## Band gaps of crystals of space group Pm that contain nitrogen

Calculated band gaps for 12 crystals of space group Pm that contain nitrogen. Method: HSE06@PBE. Code: GPAW. Note on geometry. Relaxed earlier with PBEsol, a different method. Mean atomic mass here is a formula value, not an output of the runs.

| crystal | mean atomic mass (u) | band gap (eV) |
|---|---|---|
| Rb2Se2SN2O3 | 44 | 2.00 |
| K2S3N2O3 | 25 | 2.09 |
| Cs2S3N2O3 | 44 | 2.18 |
| ZnAl2SnN4 | 37 | 2.19 |
| SiGe3Sn2N8 | 43 | 2.82 |
| Si5PbN8 | 33 | 2.90 |
| YAl3Ga3InN8 | 38 | 3.12 |
| Zr3Si3N8 | 34 | 3.30 |
| YAl4Ga3N8 | 32 | 3.61 |
| Mg3Al2Si3N8 | 20 | 4.13 |
| GaAl3N4 | 26 | 4.87 |
| Al2GaBN4 | 24 | 5.09 |

Most crystals here follow one pattern. The larger the band gap, the lower the mean atomic mass. A few break it. YAl3Ga3InN8 is an exception with respect to K2S3N2O3. Its band gap is larger (3.12 eV against 2.09 eV), but its mean atomic mass is higher (38 u against 25 u).